Crystals that contain tin: Young's modulus and transverse speed of sound

The values below are calculated, not measured. They give the Young's modulus and transverse speed of sound of 11 crystals that contain tin, from PET-MAD-S 1.6 runs in UPET. Unlike the other columns, the mean atomic mass follows directly from the formula.

```
crystal      structure  mean atomic mass (u)  Young's modulus (GPa)  transverse speed of sound (km/s)
AuPdSnSb          P3m1                135.97                  45.13                              1.25
Si2Sn2Se7S          P1                 73.20                  32.51                              1.76
CdHg2SnS4         Pmmm                 95.07                  62.48                              1.78
Sn2Pb3Se3S2       R-3m                116.01                  63.57                              1.88
K4SnS4           P-43m                 44.82                  28.10                              2.14
CdSn2PbS4       P4/mmm                 85.66                  70.08                              2.14
Sn4TeSe2S5          Cm                 76.72                  59.72                              2.17
SnSeS             Imma                 76.58                  62.88                              2.23
SiGe4Sn2Pb          Pm                 95.40                  73.51                              2.25
Si7Sn            I-42m                 39.41                 120.22                              4.00
Ge2SnC3           Imm2                 50.00                 300.53                              4.48
```

The transverse speed of sound is highest for Ge2SnC3 (4.48 km/s) and lowest for AuPdSnSb (1.25 km/s). The Young's modulus and the transverse speed of sound tend to rise together. A higher Young's modulus usually comes with a higher transverse speed of sound. Sn4TeSe2S5 and Sn2Pb3Se3S2 are a counterexample. With 63.57 GPa against 59.72 GPa, Sn2Pb3Se3S2 has the higher Young's modulus. But its transverse speed of sound is lower: 1.88 km/s, against 2.17 km/s for Sn4TeSe2S5.